The table below lists the minimum direct gaps of 6 crystals with the zinc-blende structure, which we calculate with G0W0@PBEsol in VASP. The calculations start from crystal structures relaxed with PBEsol. Unlike the other values, the mean atomic mass follows from the formula and requires no calculation.

| crystal | mean atomic mass (u) | minimum direct gap (eV) |
|---|---|---|
| GaP | 50.35 | 2.73 |
| CdS | 72.23 | 1.88 |
| MgO | 20.15 | 5.79 |
| BP | 20.89 | 4.31 |
| AlP | 28.98 | 4.16 |
| ZnSe | 72.18 | 2.32 |

The order of the crystals by mean atomic mass is the exact reverse of their order by minimum direct gap. The minimum direct gap decreases steadily along BP 4.31 eV, AlP 4.16 eV, GaP 2.73 eV, where one element moves down its group of the periodic table. The minimum direct gap is largest for MgO, at 5.79 eV, and smallest for CdS, at 1.88 eV.